# Effective electron mass, effective hole mass and minimum direct gap for a set of crystals of space group P4/mmm

Calculations with r2SCAN+rVV10, carried out in VASP, yielded the effective electron mass, effective hole mass and minimum direct gap of the 6 crystals of space group P4/mmm shown in the table. The geometries were taken from an earlier relaxation with PBE.

```
crystal     electron mass (mₑ)  hole mass (mₑ)  minimum direct gap (eV)
Ba3ZrSn2O9               0.260            1.42                      2.2
LiCuCl2                  0.314            0.94                      2.2
LuYAl2O6                 0.473            0.76                      3.7
LaYAl2O6                 0.521            0.84                      3.7
YScAl2O6                 0.724            0.71                      2.4
LuScAl2O6                0.737            0.71                      2.5
```

A general tendency is observed for the effective electron mass to fall as the effective hole mass rises. One departure is seen for LaYAl2O6, whose effective hole mass of 0.84 mₑ is larger than the 0.76 mₑ of LuYAl2O6, while its effective electron mass of 0.521 mₑ is larger than the 0.473 mₑ of LuYAl2O6. The effective electron mass ranges from 0.260 mₑ for Ba3ZrSn2O9 to 0.737 mₑ for LuScAl2O6.